# Crystals that contain potassium: electronic permittivity, maximum zone-centre phonon frequency without LO shift and static permittivity

Here we collect 16 crystals that contain potassium. For each, the electronic permittivity, maximum zone-centre phonon frequency without LO shift and static permittivity were calculated with PBE, using VASP.

| crystal | electronic relative permittivity | max. phonon at Γ, no LO shift (cm⁻¹) | static relative permittivity |
|---|---|---|---|
| K2AgSb (Cmcm) | 7.3 | 181.84 | 12.6 |
| KAuSeO6 (P312) | 5.1 | 636.47 | 8.5 |
| K2NbSbO6 (Fm-3m) | 4.9 | 814.66 | 25.9 |
| K6ZnTe4 (P6_3mc) | 4.3 | 148.80 | 8.3 |
| K2Te (antifluorite) | 3.5 | 105.94 | 6.3 |
| KNaO (half-Heusler) | 3.3 | 236.19 | 9.7 |
| RbKHgO2 (I4mm) | 3.0 | 589.04 | 7.7 |
| K2PtH6 (Fm-3m) | 2.7 | 2082.14 | 5.9 |
| K2PtF6 (P-3m1) | 2.3 | 567.08 | 8.2 |
| K2NiF6 (Fm-3m) | 2.3 | 607.64 | 5.8 |
| KSrCO3F (P-6m2) | 2.3 | 1399.72 | 12.1 |
| KLiSO4 (P6_3) | 2.2 | 1128.92 | 5.9 |
| RbKMg2F6 (Fm-3m) | 2.1 | 451.81 | 6.9 |
| KNbF6 (P4_2/mcm) | 2.1 | 658.51 | 7.9 |
| RbKGeF6 (P3m1) | 2.0 | 560.29 | 8.8 |
| KNaF2 (R-3m) | 1.9 | 273.96 | 6.5 |

For this set of crystals, the electronic permittivity and the maximum zone-centre phonon frequency without LO shift vary without any clear link between them. Among these crystals, K2PtH6 has the highest maximum zone-centre phonon frequency without LO shift, at 2082.14 cm⁻¹, and K2Te the lowest maximum zone-centre phonon frequency without LO shift, at 105.94 cm⁻¹.